Below are 9 crystals of three elements with their elastic constant C13, transverse speed of sound and density, as calculated in MACE 0.3.16 with MACE-MPA-0.

| crystal | structure | C13 (GPa) | transverse speed of sound (km/s) | density (g/cm³) |
|---|---|---|---|---|
| Al7Si7Ge2 | P3m1 | 53.46 | 2.27 | 2.4 |
| Mg5Te4S | R3m | 26.81 | 1.98 | 3.4 |
| Zn6Te5Se | P31m | 26.23 | 2.00 | 5.3 |
| SiSn3Pb2 | P3m1 | 26.83 | 1.30 | 6.3 |
| FeNi3Si4 | R3 | 150.26 | 3.76 | 6.5 |
| ZrMoSi | P-62m | 134.73 | 3.65 | 7.1 |
| Mn2Ni3Cu3 | P-4m2 | 124.64 | 2.94 | 8.2 |
| Hf3Nb2O10 | I4/mmm | 123.32 | 3.27 | 9.0 |
| MnNi6Pd5 | P4/mmm | 153.37 | 2.60 | 9.9 |

On the whole, the transverse speed of sound and the elastic constant C13 go up together: a higher transverse speed of sound tends to come with a higher elastic constant C13. The trend breaks for Zn6Te5Se and SiSn3Pb2. Zn6Te5Se has a transverse speed of sound of 2.00 km/s and SiSn3Pb2 one of 1.30 km/s, yet the elastic constant C13 is 26.23 GPa for Zn6Te5Se and 26.83 GPa for SiSn3Pb2, so lower for Zn6Te5Se.

ZrMoSi and MnNi6Pd5 also go against the trend: the transverse speed of sound of ZrMoSi is higher (3.65 km/s against 2.60 km/s), yet its elastic constant C13 is lower (134.73 GPa against 153.37 GPa). Of all crystals in the table, MnNi6Pd5 has the highest elastic constant C13 (153.37 GPa) and Zn6Te5Se the lowest elastic constant C13 (26.23 GPa).